**The mean nearest-neighbour distance and density of states at the Fermi level of crystals of two elements**

Using GPAW 26.7.0 at the PBEsol level, we calculated the mean nearest-neighbour distance and density of states at the Fermi level of 7 crystals of two elements. The table summarizes the results.

```
crystal,structure,mean nearest-neighbour distance (Å),DOS at the Fermi level (states/eV per atom)
WC2,P6_222,2.1465,0.32
ZrC,rock salt,2.3317,0.15
MnCo2,CdI2 type,2.4077,1.55
NbCo2,cubic Laves,2.4868,1.53
Ge7Pb,P3m1,2.4920,0.15
MnHg,CsCl type,2.8133,1.13
BaGe,Cmcm,3.0130,0.36
```

Across these crystals, the mean nearest-neighbour distance does not follow the density of states at the Fermi level in any evident way. At the extremes of mean nearest-neighbour distance lie BaGe, with 3.0130 Å, and WC2, with 2.1465 Å.